Crystals of space group I-4m2 and their calculated minimum optical phonon frequency, shear modulus and lattice parameter a

For 9 crystals of space group I-4m2, the minimum optical phonon frequency, shear modulus and lattice parameter a given in the table were obtained from PET-OMat-S+D3(BJ) calculations performed with UPET 0.3.1.

| crystal | min. optical phonon at Γ (cm⁻¹) | shear modulus (GPa) | a (Å) |
|---|---|---|---|
| CdHg4Te5 | 20.87 | 14 | 4.6297 |
| MgCd4TeS4 | 25.70 | 14 | 4.2307 |
| ZnCd6S7 | 33.00 | 18 | 4.0853 |
| ZnHg2S3 | 20.55 | 19 | 4.0206 |
| Ga3In2Sb5 | 31.32 | 23 | 4.4446 |
| GaIn2As2P | 52.69 | 29 | 4.1625 |
| Al2InAs2N | 52.86 | 34 | 3.8049 |
| AlGa2SbAs2 | 56.62 | 35 | 4.1289 |
| Al6GaP7 | 71.27 | 48 | 3.8558 |

The minimum optical phonon frequency ranges from 20.55 cm⁻¹ for ZnHg2S3 to 71.27 cm⁻¹ for Al6GaP7. In general, a higher shear modulus goes along with a higher minimum optical phonon frequency in this set. This trend does not hold for every pair, however. Of ZnHg2S3 and MgCd4TeS4, ZnHg2S3 has the higher shear modulus (19 GPa against 14 GPa), yet its minimum optical phonon frequency (20.55 cm⁻¹) is lower than that of MgCd4TeS4 (25.70 cm⁻¹). For the 3 crystals that contain aluminium, the mean minimum optical phonon frequency amounts to 60.25 cm⁻¹, whereas the other crystals have a mean of 30.69 cm⁻¹.

It should be kept in mind that calculations of this kind leave open whether every one of these crystals can be made, as some exist only on paper.